The table below lists the density of states near the Fermi level, surface energy and work function of 12 films with (100) faces, all of which I calculated with PBEsol in GPAW with local orbitals.

```
crystal,crystal structure,film,DOS within 0.2 eV of the Fermi level (states/eV per atom),surface energy (J/m²),work function (eV)
Pt2SiGe(100),Pmma,7.3 Å,0.269,0.905,5.080
NbSiAs(100),P4/nmm,10.4 Å,0.387,2.126,4.575
ZnAl4Cu(100),I422,12.2 Å,0.389,1.236,4.356
PdPtSi2(100),Pmn2_1,5.3 Å,0.421,1.755,4.797
Li2Sn5(100),P4/mbm,5.1 Å,0.423,0.556,3.777
WP(100),Pnma,11.4 Å,0.463,2.607,5.021
ZrPtSi2(100),Pmn2_1,6.1 Å,0.501,1.463,4.356
SbSe3(100),P4/mmm,11.6 Å,0.522,0.246,4.715
TiPtGe2(100),Pmn2_1,7.4 Å,0.691,1.642,4.484
MgSc2Ga2(100),P4/mbm,14.5 Å,0.793,1.576,3.604
CaMnSn(100),P4/nmm,11.1 Å,0.844,1.016,3.485
FeCo(100),Cmmm,4.2 Å,1.321,3.761,3.324
```

Crystals with a higher density of states near the Fermi level mostly have a smaller work function, though this is a tendency and not a strict rule. I noticed at least one case that does not fit. With 0.522 states/eV per atom, the density of states near the Fermi level of SbSe3(100) is higher than the 0.389 states/eV per atom of ZnAl4Cu(100), but the work function of SbSe3(100) is larger, at 4.715 eV against 4.356 eV. If I only take the 4 crystals that contain silicon, the mean density of states near the Fermi level is 0.395 states/eV per atom. The other crystals give a mean of 0.681 states/eV per atom.